Calculated mean nearest-neighbour distance and surface energy of films that contain tungsten

Below are 19 films that contain tungsten with their mean nearest-neighbour distance and surface energy. We computed them with EAM, using LAMMPS.

```
crystal       crystal structure    film  mean nearest-neighbour distance (Å)  surface energy (J/m²)
W2Mo(10-10)           CdI2 type   3.9 Å                               2.6167                    3.0
Re2W5(110)                 C2/m   8.6 Å                               2.6446                    2.6
ReW4(100)                  C2/m   6.5 Å                               2.6595                    2.9
ReW2(001)                  Fmmm  19.9 Å                               2.6780                    2.5
WMo3(010)                  Cmmm   4.4 Å                               2.6887                    2.3
W5Mo(010)                  Cmmm   4.5 Å                               2.6998                    2.5
W3Mo4(110)                 C2/m  12.9 Å                               2.7000                    2.5
TiW6(110)                  C2/m  13.0 Å                               2.7059                    2.7
WMo2(010)                  C2/m   6.6 Å                               2.7074                    2.3
Ta2WMo2(010)               Fmmm   4.6 Å                               2.7090                    2.2
WMo(001)                   Imma  13.5 Å                               2.7172                    2.4
W3Mo(010)                  Immm   6.8 Å                               2.7172                    2.5
TaW2(10-10)               P-3m1  11.8 Å                               2.7243                    2.8
TaW6(010)                  Fmmm  11.2 Å                               2.7335                    2.5
TiW4(010)                  Fmmm   9.0 Å                               2.7369                    2.3
AgW2(11-20)           CdI2 type   9.3 Å                               2.7440                    1.7
TaW(010)                   P2/m  15.9 Å                               2.7488                    2.3
TiW(100)                   Cmmm   6.3 Å                               2.7555                    2.3
TiTaW2(010)                Cmm2   9.0 Å                               2.7576                    2.1
```

In mean nearest-neighbour distance, W2Mo(10-10) sits at the bottom with 2.6167 Å. TiTaW2(010) sits at the top with 2.7576 Å. The mean nearest-neighbour distance and the surface energy mostly run against each other: a larger mean nearest-neighbour distance usually means a lower surface energy.

The trend fails for TaW2(10-10) and WMo3(010). TaW2(10-10) has the larger mean nearest-neighbour distance of the two, 2.7243 Å against 2.6887 Å. Still, its surface energy is higher, at 2.8 J/m² against 2.3 J/m². This also happens for TaW6(010) and WMo2(010). TaW6(010) has the larger mean nearest-neighbour distance, 2.7335 Å compared with 2.7074 Å. Still, the surface energy of TaW6(010) is higher, 2.5 J/m² compared with 2.3 J/m².